What you see in the table are the lattice parameter c, band gap and lattice parameter b of 6 crystals of space group Cmc2_1 that contain nitrogen, calculated with r2SCAN+D3(BJ) using the unnamed code. The mean atomic mass is just the formula's atomic masses averaged, so it is not an output of the calculations.

```
crystal  mean atomic mass (u)  c (Å)  band gap (eV)  b (Å)
Ga2InN3                  49.4  5.318           1.44   5.70
Al2InN3                  35.1  5.181           2.80   5.59
AlGa2N3                  34.7  5.107           3.26   5.45
Ge2N2O                   37.9  5.107           3.45   5.74
AsNF2                    31.7  5.070           3.82   5.42
PNF2                     20.7  4.919           6.59   5.18
```

In general, a higher mean atomic mass comes with a larger lattice parameter b in this table, with some exceptions. Ga2InN3 and Ge2N2O go against the trend. Ga2InN3 has the higher mean atomic mass of the two (49.4 u versus 37.9 u), but its lattice parameter b of 5.70 Å is smaller than the 5.74 Å we get for Ge2N2O. Of all the crystals here, Ge2N2O has the largest lattice parameter b, at 5.74 Å, and PNF2 has the smallest, at 5.18 Å.